### Crystals that contain carbon: density and density of states near the Fermi level

For this exercise, 11 crystals that contain carbon were calculated with r2SCAN+D3(BJ)-ATM in the unnamed code, and the table gives their density and density of states near the Fermi level.

```
crystal     structure  density (g/cm³)  DOS within 0.2 eV of the Fermi level (states/eV per atom)
Sc2C         I4_1/amd             3.28                                                        0.5
ZrZnAgC2        I-4m2             5.11                                                        0.4
Zr4C3O           R-3m             6.75                                                        0.3
In4C3            R-3m             6.99                                                        0.0
TaSiC2           P3m1             7.94                                                        0.2
WSiC2            P3m1             8.53                                                        0.3
ZrTaCN           P3m1            10.45                                                        0.7
TaC       zinc blende            11.56                                                        0.3
Ta2CN            P3m1            12.02                                                        0.5
Hf4C3O           R-3m            12.90                                                        0.3
TaW2CN2            Cm            15.68                                                        0.3
```

The density ranges from 3.28 g/cm³ for Sc2C up to 15.68 g/cm³ for TaW2CN2. Comparing the density of states near the Fermi level and the density column, we find no clear trend between them.